This table collects the band gaps of 13 crystals that contain germanium. The values come from HSE06@PBE calculations carried out in GPAW 26.7.0. Prior to the calculations, each structure was relaxed using rVV10. The mean atomic mass follows directly from each formula and is not a calculated quantity.

| crystal | structure | mean atomic mass (u) | band gap (eV) |
|---|---|---|---|
| CdGe2I6 | P-3m1 | 113 | 2.5 |
| GeI2 | R-3m | 109 | 2.6 |
| Y2Ge2Te5 | P3m1 | 107 | 0.5 |
| GeTe | wurtzite | 100 | 0.8 |
| GeSnTeSe | Pm | 99 | 0.8 |
| GePb3O4 | Cm | 95 | 2.5 |
| GeBi2Sb2S7 | P3m1 | 80 | 0.9 |
| GeSn3O4 | Cm | 62 | 2.3 |
| HfCdGe2O5 | P3m1 | 57 | 1.5 |
| ZnGeSn2O4 | Pm | 55 | 1.3 |
| ZnGeSn2O4 | P4/nmm | 55 | 1.6 |
| GeS | Pnma | 52 | 1.9 |
| MgGe2SnO4 | P4mm | 44 | 2.1 |

The band gap ranges from 0.5 eV for Y2Ge2Te5 to 2.6 eV for GeI2. Within this set, the band gap does not follow the mean atomic mass in any recognizable way. The 3 crystals that contain tellurium have a mean band gap of 0.7 eV, against 1.9 eV for the others.